# Summary of elastic constant C44 and Debye temperature for crystals of space group Pm-3m

Using SevenNet with SevenNet-0, we calculated the elastic constant C44 and Debye temperature of 15 crystals of space group Pm-3m. The table summarizes the values.

| crystal | C44 (GPa) | elastic Debye temperature (K) |
|---|---|---|
| Ca3GeP | 15 | 324.4 |
| ScGa3N4 | 145 | 674.2 |
| In8Ag3Au | 8 | 111.1 |
| Ti3TaC4 | 112 | 665.8 |
| Ti3VC4 | 119 | 840.7 |
| Ca4Te3Se | 18 | 242.7 |
| Ca3GeAs | 8 | 247.0 |
| TiGa3N4 | 122 | 631.8 |
| Sr4Te3Se | 15 | 201.3 |
| Mg3ZnSe4 | 36 | 323.8 |
| Nb3VC4 | 91 | 623.1 |
| Ca3GeN | 37 | 413.1 |
| Ba3GeO | 16 | 186.9 |
| Mg3CdN | 26 | 308.6 |
| Pd3PtSi8 | 15 | 235.5 |

In most cases, a higher Debye temperature goes together with a higher elastic constant C44. Compare Ca3GeAs and Ba3GeO: the Debye temperature is higher for Ca3GeAs (247.0 K as opposed to 186.9 K), yet the elastic constant C44 of Ca3GeAs is lower, at 8 GPa against 16 GPa. Splitting the table by whether the crystals contain titanium gives 3 crystals with a mean elastic constant C44 of 118 GPa, and a mean of 36 GPa for the rest. The series Ca3GeN 37 GPa, Ca3GeP 15 GPa, Ca3GeAs 8 GPa replaces one element by the next one down its group. The elastic constant C44 decreases at every step.